**Computed surface energy and mean nearest-neighbour distance of films that contain rubidium**

The table below holds calculated values of surface energy and mean nearest-neighbour distance for 15 films that contain rubidium. All of them come from PBEsol runs in the unnamed code.

\begin{tabular}{lrrrr}
\hline
crystal & crystal structure & film & surface energy (J/m²) & mean nearest-neighbour distance (Å) \\
\hline
RbIn2Au4(101) & I4/mcm & 6.0 Å & 0.65 & 2.82 \\
RbFe2Bi2(101) & I4/mmm & 3.5 Å & 0.64 & 2.69 \\
RbSrCO3F(11-20) & P-6m2 & 7.9 Å & 0.46 & 1.84 \\
RbCd4As3(11-20) & R-3m & 11.2 Å & 0.42 & 2.75 \\
CsRbO2(100) & Imm2 & 10.5 Å & 0.39 & 2.14 \\
Rb2AgPdF6(100) & I4/mmm & 6.1 Å & 0.35 & 2.17 \\
Cs3RbI2Br2(10-10) & R-3m & 7.4 Å & 0.19 & 3.47 \\
RbTlTe(010) & Pnma & 5.1 Å & 0.18 & 3.19 \\
RbBrO3(11-20) & R3m & 12.3 Å & 0.17 & 1.92 \\
Cs3Rb3IBr2Cl3(010) & Cmm2 & 8.7 Å & 0.17 & 3.46 \\
Rb2SiI5Br(100) & I4mm & 3.9 Å & 0.10 & 2.82 \\
RbCuBr3(010) & Pbcn & 12.2 Å & 0.09 & 2.64 \\
RbFeCl3(10-10) & P6\_3/mmc & 12.2 Å & 0.08 & 2.61 \\
Rb2OsBr6(111) & Fm-3m & 6.0 Å & 0.07 & 2.70 \\
Rb2SbCl6(111) & Fm-3m & 11.7 Å & 0.06 & 2.72 \\
\hline
\end{tabular}

The mean nearest-neighbour distance ranges from 1.84 Å for RbSrCO3F(11-20) to 3.47 Å for Cs3RbI2Br2(10-10). The mean nearest-neighbour distance and the surface energy show no clear relation in this table. RbCd4As3(11-20) and Rb2SbCl6(111) match closely in mean nearest-neighbour distance, 2.75 Å against 2.72 Å, but not in surface energy, 0.42 J/m² against 0.06 J/m².